Minimum direct gap, density and volume per atom of crystals of three elements, calculated values

The following table gives the minimum direct gap, density and volume per atom for 11 crystals of three elements. These values come from PBE+D3 calculations carried out in VASP 6.6.1.

```
crystal   structure  minimum direct gap (eV)  density (g/cm³)  volume per atom (Å³)
AlB3P4        P-6m2                    0.207            2.041                 18.64
Mg3ZnS4        Cmmm                    1.453            3.219                 17.19
AlInP2          R3m                    1.551            3.669                 23.06
AlInP2        P-4m2                    1.693            3.679                 22.99
Sr2ZnP2        Ibam                    1.039            4.077                 24.65
MgZn2O3      P6_3mc                    1.352            4.627                 12.15
MgZnTe2        P3m1                    1.439            4.650                 30.79
Sn2SeS3          Cm                    1.195            4.717                 24.21
LiInTe2       I-42d                    1.497            4.826                 32.43
Zn2TeS        P-4m2                    0.963            5.078                 23.74
Ga4Te3Se       P3m1                    0.317            5.196                 29.59
```

Of the crystals in the table, LiInTe2 has the largest volume per atom (32.43 Å³) and MgZn2O3 the smallest volume per atom (12.15 Å³). Where the density is higher, the volume per atom is usually larger too. The trend does not hold for MgZn2O3 and AlInP2 (R3m). Although the density of MgZn2O3 is higher (4.627 g/cm³ compared with 3.669 g/cm³), its volume per atom is smaller, at 12.15 Å³ against 23.06 Å³. The comparison of Zn2TeS with MgZnTe2 gives another counterexample. Of the two, Zn2TeS has the higher density, 5.078 g/cm³ against 4.650 g/cm³. Its volume per atom, however, is smaller than that of MgZnTe2, 23.74 Å³ against 30.79 Å³. Density is the ratio of mean atomic mass to volume per atom. The conversion from u per Å³ to g/cm³ is a factor of 1.6605. Although their density is almost equal, at 4.627 g/cm³ for MgZn2O3 and 4.717 g/cm³ for Sn2SeS3, the two differ clearly in volume per atom: 12.15 Å³ against 24.21 Å³. Separating the 4 crystals that contain tellurium from the rest gives a mean volume per atom of 29.14 Å³ for this group and 20.41 Å³ for the remainder.